### Calculated densities of states near the Fermi level of crystals that contain molybdenum

For 9 crystals that contain molybdenum, the densities of states near the Fermi level were calculated with FLEUR MaX-R8.1 at the LDA level. The results are given in the table. All structures had been relaxed previously, using PBEsol. The mean atomic mass is not a result of the calculations but follows directly from the chemical formula.

```
crystal           structure  DOS within 0.2 eV of the Fermi level (states/eV per atom)  mean atomic mass (u)
NiMo2                I4/mmm                                                      1.461                 83.53
Zr2Mo2C3N              R-3m                                                      0.371                 53.05
NiPtMo6              P4/mmm                                                      0.817                103.68
Nb3MoN4               P-6m2                                                      0.276                 53.84
AgMo                 P4/nmm                                                      0.779                101.91
Hf2NbMoN4             P-6m2                                                      0.428                 75.23
RuMoSi         half-Heusler                                                      0.177                 75.03
RuMo2N3               P-6m2                                                      0.524                 55.83
SrMoO3     cubic perovskite                                                      0.347                 46.31
```

The extremes of the density of states near the Fermi level are given by NiMo2 with 1.461 states/eV per atom at the upper end and by RuMoSi with 0.177 states/eV per atom at the lower end. Where the density of states near the Fermi level is higher, the mean atomic mass is mostly higher too. Zr2Mo2C3N goes against this: its density of states near the Fermi level is higher than that of RuMoSi (0.371 states/eV per atom against 0.177 states/eV per atom), yet its mean atomic mass is lower (53.05 u against 75.03 u).